# Listing of electron affinity, band gap and ionisation energy for films with (11-20) faces that contain phosphorus

The electron affinity, band gap and ionisation energy of 10 films with (11-20) faces that contain phosphorus follow, all computed in GPAW 26.7.0 with PBE+D3. The geometries are those relaxed beforehand with PBEsol.

| crystal | crystal structure | film | electron affinity (eV) | band gap (eV) | ionisation energy (eV) |
|---|---|---|---|---|---|
| BeSiP2(11-20) | R3m | 7.2 Å | 4.8 | 0.55 | 5.4 |
| GaInP2(11-20) | R3m | 8.0 Å | 4.0 | 1.34 | 5.3 |
| ZnGeAsP(11-20) | R3m | 3.9 Å | 4.2 | 1.18 | 5.4 |
| AlGa2P3(11-20) | P3m1 | 5.8 Å | 5.0 | 0.44 | 5.4 |
| In2SbP(11-20) | R3m | 8.8 Å | 3.9 | 0.95 | 4.8 |
| AlGaInP3(11-20) | P3m1 | 4.0 Å | 3.7 | 1.98 | 5.7 |
| GaIn2P3(11-20) | P3m1 | 4.1 Å | 3.5 | 1.88 | 5.4 |
| AlP(11-20) | wurtzite | 7.7 Å | 3.8 | 1.92 | 5.8 |
| GaInBP3(11-20) | P3m1 | 3.7 Å | 3.8 | 1.65 | 5.5 |
| AlGa2SbP2(11-20) | P3m1 | 4.0 Å | 3.5 | 1.79 | 5.2 |

Sorting by band gap roughly reverses the order by electron affinity: the larger the band gap, the smaller the electron affinity, on the whole. Exceptions exist, among them AlP(11-20) and AlGa2SbP2(11-20). The band gap of AlP(11-20) is larger (1.92 eV versus 1.79 eV), while its electron affinity is larger (3.8 eV versus 3.5 eV). Of all entries, AlGaInP3(11-20) has the largest band gap, 1.98 eV, and AlGa2P3(11-20) the smallest, 0.44 eV.